### Data brief: density and volume per atom of crystals that contain silicon

This brief covers 8 crystals that contain silicon. For each, it gives density and volume per atom. The values come from PBE calculations run in VASP.

| crystal | structure | density (g/cm³) | volume per atom (Å³) |
|---|---|---|---|
| FeSi | rock salt | 5.3 | 13.08 |
| MnSi | NiAs type | 4.8 | 14.24 |
| NbSi3 | Cu3Au type | 5.0 | 14.65 |
| MgSi3N | Pm | 2.5 | 16.31 |
| Si4PI | F-43m | 4.1 | 18.32 |
| BaSi2C2 | Cmmm | 3.6 | 19.84 |
| Cd2Si3 | R-3m | 5.0 | 20.70 |
| Hf3MoSi | Pmmm | 7.5 | 29.12 |

No crystal here exceeds Hf3MoSi in density, at 7.5 g/cm³. None falls below MgSi3N, at 2.5 g/cm³. Knowing the density of a crystal here says little about its volume per atom. Density is the mean atomic mass divided by the volume per atom. With mass in u and volume in Å³, multiplying by 1.6605 gives g/cm³.